Calculated electron affinity, mean nearest-neighbour distance, ionisation energy and minimum direct gap for films that contain selenium

The table below lists the electron affinity, mean nearest-neighbour distance, ionisation energy and minimum direct gap of 9 films that contain selenium, calculated with LDA in CP2K 2026.2.

\begin{tabular}{lrrrrrr}
\hline
crystal & crystal structure & film & electron affinity (eV) & mean nearest-neighbour distance (Å) & ionisation energy (eV) & minimum direct gap (eV) \\
\hline
InAgSe2(11-20) & P3m1 & 8.6 Å & 4.85 & 2.5443 & 5.6 & 0.778 \\
ZnHgSe2(11-20) & R3m & 10.4 Å & 4.62 & 2.4494 & 5.5 & 0.880 \\
Sn2SeS(100) & Pmn2\_1 & 6.2 Å & 4.49 & 2.5213 & 5.2 & 0.852 \\
AlTlSeS(11-20) & R3m & 3.7 Å & 4.36 & 2.5046 & 5.9 & 1.587 \\
Ga2Cu2Te3Se(110) & – & 8 Å, Se at the surface & 4.05 & 2.4501 & 5.0 & 0.995 \\
MgZnSeS(11-20) & P3m1 & 8.1 Å & 3.67 & 2.3465 & 6.2 & 2.533 \\
SnPb4Se5(010) & R-3m & 4.3 Å & 3.66 & 2.7554 & 4.9 & 1.244 \\
Cd2TeSe(11-20) & P3m1 & 4.5 Å & 3.55 & 2.5985 & 5.8 & 2.277 \\
Si3Se2O4(100) & – & 8 Å, Se at the surface & 2.06 & 1.7429 & 5.9 & 3.870 \\
\hline
\end{tabular}

There was a general trend in the table for the minimum direct gap to be smaller when the electron affinity was larger. ZnHgSe2(11-20) and Sn2SeS(100) went against the tendency. The electron affinity was larger for ZnHgSe2(11-20) (4.62 eV) than for Sn2SeS(100) (4.49 eV), while the minimum direct gap of ZnHgSe2(11-20) (0.880 eV) was larger than that of Sn2SeS(100) (0.852 eV). MgZnSeS(11-20) and SnPb4Se5(010) were close in electron affinity, at 3.67 eV and 3.66 eV, yet far apart in minimum direct gap, at 2.533 eV and 1.244 eV. At the top of the range for minimum direct gap was Si3Se2O4(100) with 3.870 eV. At the bottom was InAgSe2(11-20) with 0.778 eV.